We report the mean nearest-neighbour distances of 19 crystals that contain tungsten, calculated at the LDA level with SIESTA. Unlike the other columns, the mean atomic mass comes from the formula alone.

```
crystal,structure,mean atomic mass (u),mean nearest-neighbour distance (Å)
Al5RuW2,P4/mmm,75.5,2.67
WTeS,P6_3mc,114.5,2.51
TaNbW2S8,Pmm2,74.8,2.42
Ba2ZnWO6,Fm-3m,62.0,2.12
Hf3WO8,P2/m,70.6,2.03
W2Se3S,P-6m2,106.1,2.49
WMoS4,Cm,68.0,2.39
TaW,Fd-3m,182.4,2.76
WMoSe4,Pm,99.3,2.54
NbWTe2SeS,P3m1,107.2,2.58
HfWSeS3,P3m1,89.6,2.48
WS3,P6/mmm,70.0,2.31
W2Te3Se,Imm2,138.2,2.66
Ta2W2CN3,Cm,98.0,1.96
NbWTe2S2,P3m1,99.3,2.54
WMoSe4,P-3m1,99.3,2.53
TaW3Se8,Imm2,113.7,2.54
Fe7W,Im-3m,71.8,2.44
W6Mo,C2/m,171.3,2.71
```

Crystals with a higher mean atomic mass tend to have a larger mean nearest-neighbour distance as well. For WTeS and Al5RuW2, the trend is reversed: 114.5 u against 75.5 u in mean atomic mass, but 2.51 Å against 2.67 Å in mean nearest-neighbour distance, so the mean nearest-neighbour distance of WTeS is smaller. With a mean atomic mass of 70.6 u, Hf3WO8 is close to Fe7W (71.8 u). Their mean nearest-neighbour distances, however, are 2.03 Å and 2.44 Å. With 2.76 Å, the mean nearest-neighbour distance of TaW is the largest in the set. At the other end, Ta2W2CN3 has 1.96 Å.